I computed the surface energy, minimum direct gap and electron affinity of 11 films with (100) faces at the PBE level with VASP 6.6.1, and the table below summarizes the values.

```
crystal           crystal structure    film  surface energy (J/m²)  minimum direct gap (eV)  electron affinity (eV)
AlIn2SbAs2(100)                Imm2   4.4 Å                    0.4                     1.29                     3.8
Zn2CdS3(100)                 Cmc2_1  17.8 Å                    0.3                     1.97                     4.2
AlGa2As3(100)                  Imm2  10.2 Å                    0.6                     1.20                     4.2
MgBe2Pb2S5(100)                C2/m   6.4 Å                    0.1                     1.48                     4.6
Ga2SbAsP2(100)                 Imm2   5.9 Å                    0.6                     0.31                     4.8
AlGa2As2P(100)                 Imm2   6.0 Å                    0.7                     0.81                     4.8
TaSi2BiO8(100)                I-4m2   3.4 Å                    0.7                     1.70                     4.9
Al3Ga2As3P2(100)               Imm2   6.0 Å                    0.8                     0.67                     4.9
SiGeO4(100)                    Cmmm  12.3 Å                    1.0                     2.55                     5.5
VAlO4(100)                    I-4m2   5.5 Å                    0.6                     0.85                     6.6
SnO2(100)                      I4/m   5.4 Å                    0.8                     0.47                     6.7
```

- I obtain the highest surface energy for SiGeO4(100), with 1.0 J/m², and the lowest for MgBe2Pb2S5(100), with 0.1 J/m².
- As a rule, though with some exceptions, I find a larger electron affinity for crystals whose surface energy is higher.
- The tendency does not hold for AlGa2As2P(100) and VAlO4(100). The surface energy of AlGa2As2P(100) is higher (0.7 J/m², against 0.6 J/m² for VAlO4(100)). Its electron affinity is smaller (4.8 eV, against 6.6 eV).
- I find a mean surface energy of 0.8 J/m² for the 4 crystals that contain oxygen, and 0.5 J/m² for the rest.